# Overview of surface energy, work function and mean nearest-neighbour distance in films with (110) faces

Below are the surface energy, work function and mean nearest-neighbour distance of 13 films with (110) faces. All values were calculated with LDA using Quantum ESPRESSO 7.5.

```
crystal,crystal structure,film,surface energy (J/m²),work function (eV),mean nearest-neighbour distance (Å)
Mo(110),bcc,19.8 Å,3.364,4.868,2.6586
HfN(110),rock salt,9.5 Å,3.204,3.677,2.1671
MnCoNi2(110),Pmmm,5.9 Å,2.692,5.318,2.3824
AlRu(110),CsCl type,12.5 Å,2.627,4.985,2.5480
MnCo2Si(110),Heusler,3.9 Å,2.610,4.992,2.3209
NbP(110),I4_1md,4.7 Å,2.439,4.955,2.4690
ZrHfC2(110),P4/mmm,6.9 Å,2.070,4.120,2.2491
HfTiN2(110),P4/mmm,8.7 Å,1.794,2.640,2.0673
MnCrGe2(110),Heusler,6.2 Å,1.267,4.756,2.4776
LaSe(110),rock salt,10.6 Å,1.120,2.722,2.9336
SrMgScCd(110),P4mm,5.2 Å,0.810,3.350,2.9230
LiInO(110),P4/mmm,10.4 Å,0.619,4.254,2.0590
AuSn4(110),Ccce,5.7 Å,0.545,4.485,2.7365
```

Across the table, knowing the surface energy of a crystal says little about its mean nearest-neighbour distance. Mean nearest-neighbour distance ranges from 2.0590 Å for LiInO(110) to 2.9336 Å for LaSe(110).